# Point defects in crystals that contain oxygen: maximum atomic spin moment and maximum gap near the Fermi level

The table lists the maximum atomic spin moment and maximum gap near the Fermi level of 10 point defects in crystals that contain oxygen. All values were calculated with LAK in VASP. The geometries come from an earlier relaxation with PBE.

\begin{tabular}{lrrrr}
\hline
crystal & crystal structure & defect & max. spin moment of an atom (μB) & max. gap near the Fermi level (eV) \\
\hline
CrBiO3 & R32 & Bi vacancy, cell of 29 atoms & 2.92 & 1.025 \\
SiO2 & R32 & Bi-doped, cell of 27 atoms & 0.20 & 3.274 \\
LiBiO3 & R-3c & 16.7\% N & 0.75 & 2.137 \\
TaNbO5 & C2/m & O vacancy (site 3 of 4), cell of 27 atoms & 0.55 & 3.518 \\
MgO & rock salt & Mg vacancy, cell of 53 atoms & 0.19 & 5.459 \\
GeO2 & P4\_2/mnm & Ge vacancy, cell of 23 atoms & 0.53 & 1.853 \\
Sr2TaAlO6 & Fm-3m & Al-on-Ta antisite, cell of 40 atoms & 0.21 & 4.086 \\
Zr3HfO8 & Amm2 & Lu-doped, cell of 24 atoms & 0.09 & 4.742 \\
Na5Ag3O4 & I4/mmm & Na vacancy (10-fold site), cell of 23 atoms & 0.24 & 0.829 \\
CeO2 & fluorite & O vacancy, cell of 23 atoms & 0.30 & 2.245 \\
\hline
\end{tabular}

Of all crystals here, the Bi vacancy in CrBiO3 has the largest maximum atomic spin moment, with 2.92 μB. At the other end is Lu-doped Zr3HfO8, with 0.09 μB. Crystals with a larger maximum atomic spin moment mostly have a smaller maximum gap near the Fermi level. LiBiO3 with 16.7% N and the Na vacancy in Na5Ag3O4 break the pattern. The maximum atomic spin moment is 0.75 μB for LiBiO3 with 16.7% N and 0.24 μB for the Na vacancy in Na5Ag3O4. The maximum gap near the Fermi level is 2.137 eV for LiBiO3 with 16.7% N and 0.829 eV for the Na vacancy in Na5Ag3O4, so that of LiBiO3 with 16.7% N is larger.